# Computed transverse speed of sound and volume per atom for a set of crystals of three elements

Listed below are 21 crystals of three elements together with their transverse speed of sound and volume per atom. Each value comes from a calculation with BEEF-vdW in VASP.

| crystal | transverse speed of sound (km/s) | volume per atom (Å³) |
|---|---|---|
| Y2Sc2O (P4/mmm) | 3.2 | 21.89 |
| RuGeO4 (Cmmm) | 4.0 | 10.46 |
| Mg3ZnSi2 (Pn-3m) | 3.8 | 20.45 |
| TaV3C4 (Pm-3m) | 5.1 | 9.69 |
| Sr2SiO4 (I4/mmm) | 3.9 | 12.47 |
| Ca3GeO (Pm-3m) | 3.9 | 21.59 |
| LuGaO3 (cubic perovskite) | 3.4 | 11.26 |
| Pt2SeS (P4/mmm) | 1.6 | 17.78 |
| Y3GaO (Pm-3m) | 2.9 | 20.97 |
| Ca3SiO (Pm-3m) | 4.4 | 21.23 |
| RuSiO4 (Cmmm) | 4.7 | 9.42 |
| TlAgS2 (I-42d) | 1.4 | 27.30 |
| NaBeBi (P6_3/mmc) | 1.9 | 25.53 |
| TiNbAl2 (P4/mmm) | 3.7 | 16.49 |
| TaSi3Ge4 (P-43m) | 2.3 | 23.48 |
| ScAuO2 (R-3m) | 2.3 | 14.40 |
| Zr2AlB6 (R-3m) | 6.0 | 9.81 |
| Pb2SeS3 (Fmm2) | 1.7 | 25.76 |
| Ta3VC4 (Pm-3m) | 4.1 | 10.79 |
| HfSiS4 (I4_1/amd) | 3.2 | 21.12 |
| AlAgTe2 (I-42d) | 1.7 | 32.17 |

The transverse speed of sound and the volume per atom mostly move in opposite directions. A crystal with a higher transverse speed of sound usually has a smaller volume per atom. One exception: Ca3GeO has a higher transverse speed of sound than ScAuO2 (3.9 km/s against 2.3 km/s), while the volume per atom of Ca3GeO is larger (21.59 Å³ against 14.40 Å³).

Ca3SiO and LuGaO3 likewise go against the tendency. With a transverse speed of sound of 4.4 km/s, Ca3SiO is above LuGaO3 at 3.4 km/s. Even so, the volume per atom of Ca3SiO is larger: 21.23 Å³ against 11.26 Å³. The highest transverse speed of sound in the table belongs to Zr2AlB6 (6.0 km/s), and the lowest belongs to TlAgS2 (1.4 km/s).